Logged here are 18 point defects in crystals that contain scandium with their maximum atomic spin moment and gap between filled and empty levels, computed at the PBE level using VASP 6.6.1.

```
crystal     crystal structure                                                               defect  max. spin moment of an atom (μB)  gap between filled and empty levels (eV)
ScAlCl6                   R-3                                           Hg-doped, cell of 32 atoms                              0.07                                      0.00
Y3Sc2AlN6                P2/m                            Y vacancy (site 1 of 2), cell of 23 atoms                              0.12                                      0.00
LuScSi2O7                  C2                                           Ca-doped, cell of 44 atoms                              0.12                                      0.00
ScAlN2                   P3m1                            N vacancy (site 7 of 8), cell of 47 atoms                              0.14                                      0.19
ScAlIn2N4               P-42m                                                               25% Cd                              0.15                                      0.00
Sc3AlGa2N6               P3m1                                           Zn-doped, cell of 36 atoms                              0.18                                      0.00
YSc2In2N5                Immm                                                                4% Si                              0.19                                      0.11
ScAlInN3                   Cc                                           Zn-doped, cell of 36 atoms                              0.23                                      0.05
YScGa4N6                   Cm                                                              5.56% C                              0.29                                      0.50
ScInN2                   P3m1  C-doped, +3.6% biaxial strain in the (0001) plane, cell of 36 atoms                              0.30                                      0.31
ScAl2BiO6                  R3                                           Sn-doped, cell of 40 atoms                              0.34                                      0.30
ScAl2InO6                  R3                           Al vacancy (site 2 of 2), cell of 39 atoms                              0.35                                      0.00
ScIn3O6                    R3                           In vacancy (site 3 of 3), cell of 29 atoms                              0.52                                      0.00
ScBO3                    R-3c                                                              16.7% N                              0.53                                      0.60
Sc2AlInO6                  R3                                           Mo-doped, cell of 40 atoms                              2.25                                      1.35
ScAlGa2N4               P-42m                                           Co-doped, cell of 32 atoms                              2.56                                      0.33
YScSi2O7                   C2                                           Fe-doped, cell of 33 atoms                              3.01                                      0.69
ScFeO3                    R3c                                         Fe vacancy, cell of 39 atoms                              3.68                                      0.53
```

Nearly matching maximum atomic spin moment values, 0.52 μB for the In vacancy in ScIn3O6 and 0.53 μB for ScBO3 with 16.7% N, sit alongside a clear difference in gap between filled and empty levels, 0.00 eV against 0.60 eV. On the whole, crystals with a larger maximum atomic spin moment also have a larger gap between filled and empty levels. The tendency is not without exceptions. Compare the Al vacancy in ScAl2InO6 and the N vacancy in ScAlN2. Although the Al vacancy in ScAl2InO6 has the larger maximum atomic spin moment (0.35 μB, with 0.14 μB for the N vacancy in ScAlN2), its gap between filled and empty levels is smaller, at 0.00 eV against 0.19 eV.